The table lists lattice parameter a and density for 9 crystals of space group P3, calculated with MACE-MPA-0+D3(BJ) in MACE.

```
crystal	a (Å)	density (g/cm³)
Si2GeCO8	4.79	2.67
Si2SnCO8	4.91	2.90
SiGe3O8	5.13	2.99
BaNa2MgPNO8	5.21	3.73
SiGeSn2O8	5.34	3.26
Ba2GaFe3O8	5.48	4.47
GeSn3O8	5.57	3.43
Sc2AlGa3PN5	5.82	4.51
Al4TeSe2S	6.53	3.50
```

In this table, a larger lattice parameter a usually comes with a higher density. An exception: GeSn3O8 has a larger lattice parameter a than BaNa2MgPNO8 (5.57 Å against 5.21 Å), yet its density is lower (3.43 g/cm³ against 3.73 g/cm³). A further exception is Al4TeSe2S compared with Ba2GaFe3O8. The lattice parameter a of Al4TeSe2S (6.53 Å) is larger than that of Ba2GaFe3O8 (5.48 Å), but its density (3.50 g/cm³) is lower than that of Ba2GaFe3O8 (4.47 g/cm³).

Some of these crystals exist only on paper, and calculations of this kind do not show which of them can be made.